The table below lists the work function and density of states near the Fermi level of 13 films that contain nickel, calculated with PBE in CP2K.

```
crystal,crystal structure,film,work function (eV),DOS within 0.2 eV of the Fermi level (states/eV per atom)
VNiPt(010),Imm2,7.3 Å,4.57,1.28
CoNiSiGe(110),Pmm2,4.5 Å,4.82,0.90
NiS(10-10),NiAs type,11.9 Å,5.20,0.73
ScNi2Si2(100),I4/mmm,7.6 Å,4.48,0.72
NiAs2(100),Pnnm,4.7 Å,4.74,0.71
BaNi2As2(001),C2/m,11.9 Å,4.19,0.69
Al2Ni(001),Immm,8.0 Å,3.99,0.58
NiPdB(100),Pmn2_1,6.1 Å,4.86,0.58
Al4Ni3(001),C2/m,13.7 Å,4.50,0.55
AlNiCu(010),Cm,5.5 Å,4.41,0.54
Al2NiPt(100),Pmn2_1,4.1 Å,4.82,0.53
AlNi(110),–,"10 Å, Al at the surface",4.89,0.50
Ni3PdSi4(001),–,"11 Å, Pd at the surface",4.56,0.34
```

The density of states near the Fermi level and the work function vary largely independently of each other in these data. Of the crystals listed, 5 contain aluminium. Their mean density of states near the Fermi level is 0.54 states/eV per atom, while the others have a mean of 0.74 states/eV per atom. Ni3PdSi4(001) shows the lowest density of states near the Fermi level (0.34 states/eV per atom), and VNiPt(010) the highest (1.28 states/eV per atom).